## Young's modulus, minimum direct gap, density and Poisson's ratio of crystals of space group P1

Listed below are the Young's modulus, minimum direct gap, density and Poisson's ratio of 6 crystals of space group P1. All values were calculated with r2SCAN using the unnamed code.

```
crystal       Young's modulus (GPa)  minimum direct gap (eV)  density (g/cm³)  Poisson's ratio
Ag2H6SeSO10                      20                      2.3             3.52           0.3963
Na2H6SeSO10                      34                      4.8             2.42           0.2983
SiGeSnO6                         50                      3.8             4.05           0.2480
ZnGa2CdCu2S6                     85                      0.8             4.45           0.3173
Al2Ga4As3P3                     126                      1.8             4.18           0.2399
ScGaSiGeO7                      170                      4.7             4.39           0.3198
```

The density ranges from 2.42 g/cm³ for Na2H6SeSO10 to 4.45 g/cm³ for ZnGa2CdCu2S6. Crystals with a higher Young's modulus tend to have a higher density as well. An exception is Na2H6SeSO10: its Young's modulus is higher than that of Ag2H6SeSO10 (34 GPa against 20 GPa), yet its density is lower (2.42 g/cm³ against 3.52 g/cm³). Averaged over the 3 crystals that contain gallium, the density is 4.34 g/cm³. Over the other crystals it is 3.33 g/cm³.